## Mean nearest-neighbour distance and elastic constant C44, calculated for crystals of four elements

This brief covers 10 crystals of four elements. Their mean nearest-neighbour distance and elastic constant C44 were calculated with PET-MAD-S 1.6, run in UPET.

```json
[
  {"crystal": "ZrHfMo2N4", "structure": "P-6m2", "mean nearest-neighbour distance (Å)": 2.2041, "C44 (GPa)": 140.5},
  {"crystal": "LaAlGaSb3", "structure": "P3m1", "mean nearest-neighbour distance (Å)": 2.7478, "C44 (GPa)": 11.9},
  {"crystal": "ZrZnCu2Se4", "structure": "I-42m", "mean nearest-neighbour distance (Å)": 2.4427, "C44 (GPa)": 18.1},
  {"crystal": "MgZn3Te2Se2", "structure": "P3m1", "mean nearest-neighbour distance (Å)": 2.5458, "C44 (GPa)": 17.6},
  {"crystal": "Cs2TiAg2Se4", "structure": "P4_2/mcm", "mean nearest-neighbour distance (Å)": 2.7636, "C44 (GPa)": 12.1},
  {"crystal": "ZnSiAsP", "structure": "R3m", "mean nearest-neighbour distance (Å)": 2.3238, "C44 (GPa)": 40.1},
  {"crystal": "Cs2Mg2SbP", "structure": "P4mm", "mean nearest-neighbour distance (Å)": 3.0742, "C44 (GPa)": 13.8},
  {"crystal": "TiAlMo2C2", "structure": "P6_3/mmc", "mean nearest-neighbour distance (Å)": 2.2392, "C44 (GPa)": 129.0},
  {"crystal": "HfVCN", "structure": "R3m", "mean nearest-neighbour distance (Å)": 2.1504, "C44 (GPa)": 183.6},
  {"crystal": "Al2Ga4As3N3", "structure": "P3m1", "mean nearest-neighbour distance (Å)": 2.0916, "C44 (GPa)": 51.8}
]
```

Of all the entries, Cs2Mg2SbP has the largest mean nearest-neighbour distance, at 3.0742 Å. The smallest mean nearest-neighbour distance, 2.0916 Å, is found for Al2Ga4As3N3. Where the mean nearest-neighbour distance is larger, the elastic constant C44 is mostly lower. ZrHfMo2N4 and Al2Ga4As3N3 run against this: ZrHfMo2N4 has the larger mean nearest-neighbour distance (2.2041 Å against 2.0916 Å), yet its elastic constant C44 is higher, 140.5 GPa against 51.8 GPa. Another exception is Cs2Mg2SbP. Although it has a larger mean nearest-neighbour distance than LaAlGaSb3 (3.0742 Å compared with 2.7478 Å), its elastic constant C44 of 13.8 GPa is higher than the 11.9 GPa found for LaAlGaSb3.